## Calculated density of states near the Fermi level and change in volume per atom for point defects in crystals that contain palladium

This table covers density of states near the Fermi level and change in volume per atom for 12 point defects in crystals that contain palladium. The numbers come from calculations. They were run in the unnamed plane-wave code with PBE.

```
crystal       crystal structure                      defect  DOS within 0.4 eV of the Fermi level (states/eV per atom)  change in volume (%)
Ga3Pd7                     C2/m                    14.3% In                                                        0.4                   4.2
SrPd2As2                 P4/mmm                    8.33% In                                                        0.4                   2.8
Ti3Pd5                   P4/mmm  In-doped, cell of 32 atoms                                                        0.8                   1.2
NiPd                       R-3m                    5.56% Cd                                                        1.4                   0.8
Ni3Pd2Pt3Si4                 Pm  Ga-doped, cell of 24 atoms                                                        0.2                   0.8
FePd4                      R-3m                    14.3% Cr                                                        1.2                   0.3
Mg2AgPd                  P4/mmm  Li-doped, cell of 32 atoms                                                        0.4                   0.1
CoPdO2                     R-3m  Al-doped, cell of 28 atoms                                                        0.3                   0.1
In3Ag2Au3Pd4               Imm2                    11.1% Hg                                                        0.3                   0.0
Co5Pd2                     R-3m                       5% Ni                                                        1.1                   0.0
Cu5Au2Pd                 P4/mmm  Mg-doped, cell of 32 atoms                                                        0.3                  −0.2
PdBi2                      C2/m                    12.5% Sn                                                        0.5                  −1.5
```

Compare the change in volume per atom with the density of states near the Fermi level. No clear pattern appears.